Below are 10 films with (11-20) faces that contain carbon. For each one, the table shows the mean nearest-neighbour distance and surface energy that come out of our PET-OMat-S calculations in UPET 0.3.1.

```
crystal,crystal structure,film,mean nearest-neighbour distance (Å),surface energy (J/m²)
NbSiC2(11-20),R3m,4.8 Å,1.8978,1.77
Zr2CN(11-20),R-3m,9.9 Å,2.2079,2.75
Ge3C(11-20),R3m,5.5 Å,2.0995,0.63
SiC(11-20),P-6m2,10.8 Å,1.7227,2.09
V2C(11-20),CdI2 type,4.3 Å,1.9619,3.26
Si3C(11-20),P3m1,10.1 Å,2.0034,0.59
Si2GeC(11-20),R3m,3.6 Å,1.9393,0.81
Zr2AlC(11-20),P6_3/mmc,8.2 Å,2.3199,1.76
Si3Ge2C(11-20),P3m1,3.6 Å,2.0950,0.53
ZrWC2(11-20),P-6m2,7.7 Å,2.1261,3.01
```

Of all these crystals, Si3Ge2C(11-20) shows the lowest surface energy at 0.53 J/m², while V2C(11-20) reaches 3.26 J/m², the highest surface energy here. In this table, mean nearest-neighbour distance and surface energy don't track each other in any clear way. Compare V2C(11-20) and Si2GeC(11-20). Their mean nearest-neighbour distance is nearly equal (1.9619 Å and 1.9393 Å), while their surface energy is clearly apart (3.26 J/m² and 0.81 J/m²).